Calculated formation energy and density of states near the Fermi level of crystals of three elements

For 19 crystals of three elements, the formation energy and density of states near the Fermi level were calculated with PBE, using ABINIT 10.8.3, and are given below. Unlike the other columns, the mean atomic mass followed directly from the chemical formula.

| crystal | structure | formation energy (eV/atom) | DOS within 0.2 eV of the Fermi level (states/eV per atom) | mean atomic mass (u) |
|---|---|---|---|---|
| Co2NiSi6 | P-3m1 | −0.453 | 0.23 | 38 |
| TiZnAg2 | Heusler | −0.008 | 0.51 | 82 |
| TiW2B6 | R-3m | −0.462 | 0.40 | 53 |
| BP2N | Pmm2 | 0.333 | 0.20 | 22 |
| WMo2C3 | P-6m2 | −0.192 | 0.20 | 69 |
| TiCu2Ag | Heusler | 0.006 | 0.81 | 71 |
| Al2CuRu3 | P-3m1 | −0.270 | 1.13 | 70 |
| Al2Cu2Pt | R3m | −0.264 | 0.40 | 75 |
| Zn2AgAu | Heusler | −0.152 | 0.25 | 109 |
| TaW2N3 | P-6m2 | −0.424 | 0.43 | 98 |
| Al4NiPt3 | R3 | −0.939 | 0.20 | 94 |
| TaNbN2 | P-6m2 | −1.107 | 0.19 | 75 |
| HfSnS4 | Cmmm | −0.831 | 0.08 | 71 |
| Nb2BAs | P6_3/mmc | −0.723 | 0.30 | 68 |
| TiZnPt2 | Heusler | −0.737 | 0.69 | 126 |
| Sc3AlN | Pm-3m | −1.092 | 0.48 | 35 |
| GaFe2P | P2_1 | −0.285 | 0.76 | 53 |
| B2SbP3 | P3m1 | −0.072 | 0.17 | 39 |
| CdSiN2 | P-6m2 | 0.717 | 0.46 | 42 |

In this set of crystals, the formation energy gave no clear indication of the density of states near the Fermi level. The highest density of states near the Fermi level in the table, 1.13 states/eV per atom, was found for Al2CuRu3. The lowest, 0.08 states/eV per atom, was found for HfSnS4.